## Calculated band gap and formation energy of crystals that contain selenium

For 17 crystals that contain selenium, the band gap and formation energy were calculated with rev-vdW-DF2 using Quantum ESPRESSO, and the results are collected in the following table.

```
crystal      structure  band gap (eV)  formation energy (eV/atom)
Ge2Pb2TeSe3         Pm           0.29                       -0.31
ReWTe3Se          P3m1           0.00                        0.05
CdGeSe2         I4/mcm           0.00                       -0.10
ZrHf3Se8          C2/m           0.35                       -1.37
MoPbSe2S2           Cm           0.00                       -0.33
ReMoSn2Se8        P3m1           0.00                       -0.16
ScAlSe3           P3m1           1.22                       -1.29
Pb2SeS            R-3m           0.36                       -0.62
Ge4Te3Se            Pm           0.33                       -0.14
HfMoTeSe3         P3m1           0.00                       -0.72
W2SeS3           P-3m1           0.79                       -0.87
Ga4TeSe2S         P3m1           0.21                       -0.51
SnPSe3            C2/m           0.27                       -0.21
Hf3Se5S           P31m           0.52                       -1.43
Mo2Se3S           P3m1           0.75                       -0.77
SnPbSe3           P3m1           0.00                       -0.37
NbMoTe2Se2        P3m1           0.00                       -0.52
```

A larger band gap usually goes together with a lower formation energy in this table. Not every pair follows this rule. With 0.33 eV against 0.00 eV, Ge4Te3Se has a larger band gap than HfMoTeSe3, but its formation energy is higher: -0.14 eV/atom compared with -0.72 eV/atom.